Using r2SCAN in VASP 6.6.1, maximum atomic spin moments were calculated for 10 crystals of space group P-31c, and the table gives the results. All structures come from an earlier relaxation with PBE+U, a different method. Mean atomic masses are taken from the formula and are not results of the calculations.

\begin{tabular}{lrr}
\hline
crystal & mean atomic mass (u) & max. spin moment of an atom (μB) \\
\hline
CaVCuF6 & 29.84 & 2.03 \\
LiCrCdF6 & 31.70 & 2.87 \\
YCrSeO6 & 35.10 & 2.80 \\
SrVCuF6 & 35.12 & 2.01 \\
SrCrCuF6 & 35.24 & 2.91 \\
CaCoAgF6 & 35.65 & 3.15 \\
BaVCuF6 & 40.65 & 2.00 \\
SrCrInF6 & 40.94 & 2.87 \\
BaMnCuF6 & 41.09 & 4.51 \\
GaTlNiF6 & 49.64 & 1.79 \\
\hline
\end{tabular}

With 4.51 μB, BaMnCuF6 has the largest maximum atomic spin moment in the table, while GaTlNiF6 has the smallest, 1.79 μB. Across the table, the maximum atomic spin moment and the mean atomic mass vary without a clear connection.

For CaVCuF6 and BaVCuF6, similar values of maximum atomic spin moment, 2.03 μB and 2.00 μB, come with distinct values of mean atomic mass, 29.84 u and 40.65 u. In the series CaVCuF6 2.03 μB, SrVCuF6 2.01 μB, BaVCuF6 2.00 μB, one element is replaced by the next one down its group each time, and the maximum atomic spin moment decreases at each step.